**Computed maximum atomic spin moment and band gap of selected crystals that contain oxygen**

We calculated the maximum atomic spin moment and band gap of 7 crystals that contain oxygen with AM05+U, using VASP. The table shows the results. All structures used here had first been relaxed with LDA. The mean atomic mass is taken from the formula, so it is not an output of the calculations.

\begin{tabular}{lrrr}
\hline
crystal & max. spin moment of an atom (μB) & band gap (eV) & mean atomic mass (u) \\
\hline
TaVO4 (Pmn2\_1) & 1.87 & 0.00 & 49 \\
LiCrO2 (C2/m) & 2.84 & 3.16 & 23 \\
NaCrO2 (C2/m) & 2.88 & 3.02 & 27 \\
CrAuO2 (C2/m) & 2.88 & 1.02 & 70 \\
CaEuTi2O6 (I-42m) & 6.70 & 0.40 & 38 \\
EuTi2PbO6 (I-42m) & 6.71 & 0.36 & 55 \\
BaEuTi2O6 (I-42m) & 6.72 & 0.31 & 48 \\
\hline
\end{tabular}

For these crystals, knowing the band gap says little about the maximum atomic spin moment.